In this example, 11 crystals of space group P6_3/mmc are compared. Their densities were calculated with revPBE, using VASP. The mean atomic mass in the table is not a result of the calculations. It follows directly from the formula.

```
crystal  density (g/cm³)  mean atomic mass (u)
As                   6.3                    75
Sc                   2.9                    45
Cr                   7.2                    52
Cs                   1.7                   133
Re                  20.5                   186
Al                   2.7                    27
SrMg2                2.2                    45
Hf                  12.9                   178
Na3Bi                3.5                    69
W                   18.3                   184
Te                   6.4                   128
```

- A higher density mostly goes with a higher mean atomic mass in this table, but not in every case.
- An exception to this tendency is formed by Cr and Cs. The density of Cr is higher (7.2 g/cm³ against 1.7 g/cm³), yet its mean atomic mass (52 u) is lower than that of Cs (133 u).
- Heavier atoms are found in Cs than in Cr, and still Cs has the lower density. The larger volume per atom accounts for this: 129.10 Å³ in Cs, against 12.05 Å³ in Cr.
- The density ranges from 1.7 g/cm³ for Cs to 20.5 g/cm³ for Re.

It should be kept in mind that slightly too large volumes, and hence slightly too low densities, are usually obtained with revPBE.